Crystals of two elements, calculated bulk modulus, shear modulus and Debye temperature

The following bulk modulus, shear modulus and Debye temperature of 10 crystals of two elements come from calculations I ran in tblite with GFN1-xTB.

| crystal | bulk modulus (GPa) | shear modulus (GPa) | elastic Debye temperature (K) |
|---|---|---|---|
| AgCl (rock salt) | 63 | 9 | 154.88 |
| Ge15Pb (P3m1) | 65 | 27 | 255.04 |
| Si2Sn (P3m1) | 67 | 30 | 318.44 |
| Ge7Sn (Cm) | 68 | 29 | 269.80 |
| ZrSe2 (Pa-3) | 75 | 36 | 288.94 |
| Si2Sn (I4_1/amd) | 77 | 31 | 324.81 |
| InP (NiAs type) | 91 | 41 | 321.09 |
| TiS2 (Pa-3) | 96 | 65 | 536.69 |
| RhRu11 (Amm2) | 212 | 134 | 458.48 |
| SiC7 (P3m1) | 398 | 318 | 1668.89 |

As a rule, a higher bulk modulus goes with a higher shear modulus in this table, with some exceptions. Ge7Sn goes against this. Its bulk modulus is higher than that of Si2Sn (P3m1) (68 GPa against 67 GPa), yet its shear modulus is lower (29 GPa against 30 GPa). I find the largest value of shear modulus for SiC7, 318 GPa, and the smallest for AgCl, 9 GPa.